Gathered in the table are 15 crystals of space group Imma that contain fluorine, together with their lattice parameter a and formation energy as calculated with VASP using PBE+U. Mean atomic masses are included for reference and follow from the formulas rather than from any calculation.

| crystal | mean atomic mass (u) | a (Å) | formation energy (eV/atom) |
|---|---|---|---|
| CsFePtF5 | 59.9 | 6.93 | -2.280 |
| AlTl2CoF7 | 57.1 | 7.70 | -2.801 |
| InCoAg2F7 | 47.5 | 7.62 | -2.126 |
| ScCoAg2F7 | 41.1 | 7.57 | -2.641 |
| CsFeNiF6 | 40.2 | 7.38 | -2.712 |
| KMnPdF5 | 36.9 | 6.38 | -2.482 |
| CsAlFeF6 | 36.6 | 7.25 | -3.344 |
| RbGaFeF6 | 36.1 | 7.28 | -2.909 |
| RbMnZnF6 | 35.5 | 7.24 | -2.828 |
| Na2MnRhF7 | 30.6 | 7.51 | -2.621 |
| KMnF3 | 30.2 | 6.00 | -3.036 |
| Li2VCdF7 | 28.2 | 7.35 | -2.929 |
| K2AlFeF7 | 26.7 | 7.63 | -3.289 |
| Li2MnGaF7 | 24.7 | 7.54 | -2.967 |
| Li2FeCuF7 | 24.2 | 7.32 | -2.550 |

The lattice parameters a do not follow the mean atomic masses in any recognisable way across these crystals. The 3 crystals that contain potassium have a mean lattice parameter a of 6.67 Å, compared with 7.39 Å for the remainder. KMnF3 has the smallest lattice parameter a in the table, 6.00 Å, whereas that of AlTl2CoF7, 7.70 Å, is the largest.